Calculated minimum direct gap and effective hole mass of crystals that contain tin

Below are the minimum direct gap and effective hole mass of 6 crystals that contain tin. They were calculated, not measured. The method was r2SCAN+rVV10, and the program was VASP. The mean atomic mass is listed for reference. It was not computed. It is fixed by the formula.

| crystal | structure | mean atomic mass (u) | minimum direct gap (eV) | hole mass (mₑ) |
|---|---|---|---|---|
| Ba2GeSnF8 | P4mm | 51.50 | 3.91 | 2.903 |
| Sn3PbO4 | Cm | 78.42 | 1.84 | 0.887 |
| SnPS3 | Pc | 49.17 | 2.28 | 0.733 |
| ZnGeSn2O4 | Pm | 54.93 | 2.09 | 0.547 |
| GeSnSeS | P2_1/m | 75.59 | 1.15 | 0.326 |
| Si5Sn | P2_1/m | 43.19 | 0.43 | 0.241 |

For Ba2GeSnF8 the effective hole mass is 2.903 mₑ. No crystal in the table goes above that. For Si5Sn it is 0.241 mₑ, and none goes below. The effective hole mass and the minimum direct gap tend to rise together in this table. A crystal with a larger effective hole mass will most often have a larger minimum direct gap. A few may break the pattern. Not every pair follows the trend. For Sn3PbO4 the effective hole mass is 0.887 mₑ and the minimum direct gap is 1.84 eV. For SnPS3 they are 0.733 mₑ and 2.28 eV. So Sn3PbO4 has the larger effective hole mass, but its minimum direct gap is smaller.